For 8 films with (110) faces, we calculate the work function and density of states near the Fermi level with LDA, running the calculations in VASP, and collect the results in the table below. A prior relaxation with PBEsol fixes the crystal structures used here.

| crystal | crystal structure | film | work function (eV) | DOS within 0.2 eV of the Fermi level (states/eV per atom) |
|---|---|---|---|---|
| NiSn(110) | Pnma | 9.6 Å | 4.648 | 0.5 |
| AlFe(110) | CsCl type | 10.1 Å | 4.800 | 1.1 |
| TiNbSi4(110) | F222 | 6.2 Å | 4.404 | 0.7 |
| HfW(110) | CsCl type | 14.0 Å | 4.588 | 1.4 |
| Pd(110) | fcc | 4.1 Å | 5.076 | 2.7 |
| ZrC(110) | rock salt | 8.3 Å | 3.827 | 0.5 |
| NiCu(110) | P4/mmm | 10.5 Å | 5.236 | 1.7 |
| MnRh2Sn(110) | Heusler | 6.6 Å | 4.819 | 0.8 |

Where the work function is larger, the density of states near the Fermi level tends to be higher too. Compare MnRh2Sn(110) with HfW(110). The work function is larger for MnRh2Sn(110), 4.819 eV against 4.588 eV, and still the density of states near the Fermi level of MnRh2Sn(110) is lower: 0.8 states/eV per atom against 1.4 states/eV per atom. The work function ranges from 3.827 eV for ZrC(110) up to 5.236 eV for NiCu(110).